### Calculated density and minimum optical phonon frequency of crystals of space group Pmm2

We calculated the density and minimum optical phonon frequency of 10 crystals of space group Pmm2 with MACE-MPA-0+D3(BJ), using MACE 0.3.16, and collected the results in the table below.

```
crystal    density (g/cm³)  min. optical phonon at Γ (cm⁻¹)
AlB3P2N2              2.34                           -170.7
Mg2ZrSiO6             3.63                           -128.3
GaB3AsN3              3.70                           -130.4
LiZr2BiS6             3.84                            -33.4
MgSn3O4               5.20                             69.1
ZrHfSO3               6.65                             77.9
Ba2ScTaO6             6.95                            -61.9
ZrGePb2O6             7.95                             22.1
ZrHf3O8               9.35                             66.7
TaNb3N4               9.95                             98.0
```

The density is highest for TaNb3N4 (9.95 g/cm³) and lowest for AlB3P2N2 (2.34 g/cm³). Crystals with a higher density tend to have a higher minimum optical phonon frequency as well, though not in every case. The trend does not hold for Ba2ScTaO6 and MgSn3O4. The density is 6.95 g/cm³ for Ba2ScTaO6 and 5.20 g/cm³ for MgSn3O4, while the minimum optical phonon frequency is -61.9 cm⁻¹ for Ba2ScTaO6, which is lower than the 69.1 cm⁻¹ of MgSn3O4.

Imaginary phonon frequencies are written as negative values here. If the table has any, the structure is unstable in this form.